Calculated gap between filled and empty levels and maximum atomic spin moment of point defects in crystals that contain aluminium

The table below lists 8 point defects in crystals that contain aluminium with their gap between filled and empty levels and maximum atomic spin moment. All values were calculated with r2SCAN+D3(BJ)-ATM in the unnamed plane-wave code. We did not relax the structures with the same method. They had already been relaxed with PBE.

```
crystal      crystal structure                                      defect  gap between filled and empty levels (eV)  max. spin moment of an atom (μB)
Al2Ga3In3N8                 Cm  Ga vacancy (site 2 of 3), cell of 31 atoms                                      0.28                              0.56
Y2Al2GaInN6                 P1                                    16.7% Ti                                      0.00                              0.41
AlGaCu2O4                P-3m1                Cu vacancy, cell of 31 atoms                                      0.00                              0.16
Be2Al3GaO8                  Pm                  Cd-doped, cell of 42 atoms                                      0.25                              0.57
Al2O3                     C2/m            F interstitial, cell of 31 atoms                                      0.00                              0.27
TaNbAl2N4O2                 P1  Al vacancy (site 1 of 2), cell of 29 atoms                                      0.00                              0.65
Al3GaO6                     Cm  Al vacancy (site 1 of 3), cell of 29 atoms                                      0.19                              0.59
Zn2Al3InO8                  Cm                  Au-doped, cell of 28 atoms                                      0.54                              0.27
```

Taking only the 3 crystals that contain indium, the mean gap between filled and empty levels comes to 0.27 eV. The rest of the table gives 0.09 eV. In this table there is no clear relation between maximum atomic spin moment and gap between filled and empty levels.